Degree of spin polarisation near the Fermi level and formation energy for a set of crystals of space group Pm-3

This table collects degree of spin polarisation near the Fermi level and formation energy for 11 crystals of space group Pm-3, each calculated with PBE in VASP 6.6.1.

| crystal | degree of spin polarisation (%) | formation energy (eV/atom) |
|---|---|---|
| V6NiSi | 14.44 | −0.285 |
| V6AuSi | 1.24 | −0.247 |
| Mn6AlSi | 33.30 | −0.182 |
| Ti6GaPb | 8.70 | −0.166 |
| CoIrMo6 | 11.48 | −0.013 |
| V6AlIn | 15.43 | 0.010 |
| V6GaPb | 26.60 | 0.058 |
| Cr6FeNi | 12.14 | 0.070 |
| FeNiW6 | 6.44 | 0.136 |
| Mn6FePd | 10.35 | 0.168 |
| Mn6AlIn | 34.18 | 0.197 |

- The highest degree of spin polarisation near the Fermi level in the table belongs to Mn6AlIn, at 34.18 %, and the lowest to V6AuSi, at 1.24 %.
- Across these crystals, knowing the formation energy says little about the degree of spin polarisation near the Fermi level.
- A mean degree of spin polarisation near the Fermi level of 27.64 % holds for the 3 crystals that contain aluminium, against 11.42 % for the rest.